Here are 7 crystals of space group P4_2/mnm with their elastic constant C11, minimum optical phonon frequency and lattice parameter c, all calculated with rigid-ion Morse in LAMMPS.

| crystal | C11 (GPa) | min. optical phonon at Γ (cm⁻¹) | c (Å) |
|---|---|---|---|
| SiO2 | 458.08 | 265 | 2.743 |
| GeO2 | 435.02 | 218 | 2.880 |
| TiO2 | 348.04 | 225 | 3.005 |
| ZrO2 | 335.69 | 145 | 3.246 |
| SnO2 | 302.16 | 171 | 3.169 |
| ZnO | 141.82 | 58 | 3.259 |
| MgO | 100.22 | 71 | 3.327 |

The elastic constant C11 ranges from 100.22 GPa for MgO up to 458.08 GPa for SiO2. Crystals with a higher elastic constant C11 mostly have a smaller lattice parameter c, though not without exception. Against this tendency, ZrO2 has a higher elastic constant C11 than SnO2 (335.69 GPa against 302.16 GPa) and yet a larger lattice parameter c (3.246 Å against 3.169 Å). Take SiO2 458.08 GPa, GeO2 435.02 GPa, SnO2 302.16 GPa: one element moves down its group, and each step lowers the elastic constant C11.